**Calculated density of states near the Fermi level, Fermi velocity and mean nearest-neighbour distance for crystals of space group R-3m**

For 13 crystals of space group R-3m, the density of states near the Fermi level, Fermi velocity and mean nearest-neighbour distance were calculated with LDA. The calculations were done in VASP. The table shows the results. The mean atomic mass follows from the formula alone. No calculation was needed for it.

| crystal | DOS within 0.2 eV of the Fermi level (states/eV per atom) | mean Fermi velocity (×10⁵ m/s) | mean nearest-neighbour distance (Å) | mean atomic mass (u) |
|---|---|---|---|---|
| GaInTe2 | 0.405 | 9.70 | 2.9436 | 109.94 |
| In2SbP | 0.468 | 8.18 | 2.7904 | 95.59 |
| Ca2P | 0.655 | 2.75 | 2.7763 | 37.04 |
| SrHfP2 | 0.159 | 6.15 | 2.7050 | 82.01 |
| AlRu | 0.686 | 4.47 | 2.5432 | 64.03 |
| CoRh | 1.576 | 3.79 | 2.5310 | 80.92 |
| Cu | 0.294 | 10.38 | 2.4841 | 63.55 |
| TiMoSi2 | 0.607 | 3.53 | 2.4783 | 50.00 |
| LaHfN2 | 0.262 | 7.24 | 2.3177 | 86.35 |
| Hf2C | 0.508 | 4.08 | 2.2367 | 123.00 |
| Ta2C | 0.606 | 3.95 | 2.1565 | 124.64 |
| TiWN2 | 0.506 | 6.32 | 2.0993 | 64.93 |
| TiVC2 | 0.393 | 4.25 | 2.0743 | 30.71 |

Among these crystals, the density of states near the Fermi level is highest for CoRh, with 1.576 states/eV per atom. It is lowest for SrHfP2, with 0.159 states/eV per atom. Most crystals with a higher density of states near the Fermi level show a lower Fermi velocity. This does not have to hold for every pair. One exception can be seen when GaInTe2 is compared with SrHfP2. GaInTe2 has the higher density of states near the Fermi level, 0.405 states/eV per atom against 0.159 states/eV per atom. But its Fermi velocity is higher, 9.70 ×10⁵ m/s against 6.15 ×10⁵ m/s. Likewise, AlRu and Ta2C go against the tendency. The density of states near the Fermi level is higher for AlRu (0.686 states/eV per atom) than for Ta2C (0.606 states/eV per atom). The Fermi velocity of AlRu (4.47 ×10⁵ m/s) is nevertheless higher than that of Ta2C (3.95 ×10⁵ m/s). I split the table into two groups. The 3 crystals that contain hafnium have a mean density of states near the Fermi level of 0.310 states/eV per atom. For the rest, the mean is 0.620 states/eV per atom.